Computed density of states near the Fermi level, change in volume per atom and distance to the site's neighbours for a set of point defects in crystals that contain tellurium

The following table lists 12 point defects in crystals that contain tellurium together with their density of states near the Fermi level, change in volume per atom and distance to the site's neighbours, values that were obtained from rVV10 calculations carried out in the unnamed plane-wave code.

```
crystal      crystal structure                      defect  DOS within 0.4 eV of the Fermi level (states/eV per atom)  change in volume (%)  mean distance to neighbours (Å)
GaGe2SbTe5                P3m1  Sn-doped, cell of 36 atoms                                                      0.391                -0.239                           3.1593
Ga2GeSb2Te7               P3m1  Sn-doped, cell of 48 atoms                                                      0.447                 0.885                           3.0869
WMoTe4                  P2_1/m  Sb-doped, cell of 24 atoms                                                      0.430                 3.321                           3.0251
Sn2TeSeS2                   Cm  Br-doped, cell of 24 atoms                                                      0.334                 2.194                           3.0143
Hf5Te3Se7                 P3m1  Sn-doped, cell of 45 atoms                                                      0.243                 1.203                           2.9585
HfTe2                CdI2 type  Sb-doped, cell of 27 atoms                                                      0.279                -0.783                           2.9001
PtMoTe4                  P-6m2  Nb-doped, cell of 24 atoms                                                      0.462                 0.360                           2.8329
SiTe2                CdI2 type                    6.25% Al                                                      0.561                -0.033                           2.8087
Hf2TeSeS2                 P3m1   Y-doped, cell of 24 atoms                                                      0.227                 0.883                           2.7706
Hf3Te2                  I4/mmm                       25% S                                                      0.545                -4.000                           2.7009
Hf3Te2S4                  P3m1  Ta-doped, cell of 36 atoms                                                      0.311                -1.183                           2.5408
VMo3Te8                     Pm   P-doped, cell of 24 atoms                                                      0.476                -1.600                           2.3956
```

The largest change in volume per atom in the table is found for Sb-doped WMoTe4, namely 3.321 %, and the smallest for Hf3Te2 with 25% S, namely -4.000 %. In most cases, a crystal whose change in volume per atom is larger than that of another also has the larger distance to the site's neighbours of the two, though some pairs depart from this pattern. The comparison between Sn-doped Hf5Te3Se7 and Sn-doped GaGe2SbTe5 does not fit this picture. The change in volume per atom of Sn-doped Hf5Te3Se7 is 1.203 %, larger than the -0.239 % of Sn-doped GaGe2SbTe5, but the distance to the site's neighbours of Sn-doped Hf5Te3Se7 is smaller, at 2.9585 Å compared with 3.1593 Å.